# Computed band gaps for a set of crystals of space group Pm

For 15 crystals of space group Pm, the band gaps were computed with mBJ using VASP, and the results are collected in the following table. The geometries were taken from an earlier relaxation with PBE. Unlike the other columns, the mean atomic mass is obtained directly from the composition.

\begin{tabular}{lrr}
\hline
crystal & mean atomic mass (u) & band gap (eV) \\
\hline
Mg3Zn4CdTe8 & 91.7 & 2.3 \\
GaIn5As6 & 91.1 & 0.3 \\
GaIn5P6 & 69.1 & 1.4 \\
GaIn3P4 & 67.3 & 1.5 \\
GaIn5N6 & 60.7 & 0.7 \\
ScGa3In4N8 & 51.6 & 1.5 \\
AlGaIn2N4 & 47.8 & 1.7 \\
AlGa3In2N6 & 45.8 & 1.5 \\
MgSnO2 & 43.8 & 2.4 \\
MgCdGe2O4 & 43.2 & 2.9 \\
MgZn2CdO4 & 41.4 & 2.4 \\
Al2InN3 & 35.1 & 2.5 \\
Al4GaInN6 & 31.4 & 2.9 \\
ScAl2GaN4 & 28.1 & 4.2 \\
Al3BN4 & 18.5 & 5.3 \\
\hline
\end{tabular}

In general, the mean atomic mass is lower where the band gap is larger. A counterexample is Mg3Zn4CdTe8, whose band gap (2.3 eV) is larger than that of GaIn5N6 (0.7 eV) but whose mean atomic mass (91.7 u) is higher than the value for GaIn5N6 (60.7 u). In GaIn5N6 0.7 eV, GaIn5P6 1.4 eV, GaIn5As6 0.3 eV, where one element is exchanged for successive members of the same group, the band gap follows no consistent direction. The band gaps range from 0.3 eV for GaIn5As6 to 5.3 eV for Al3BN4.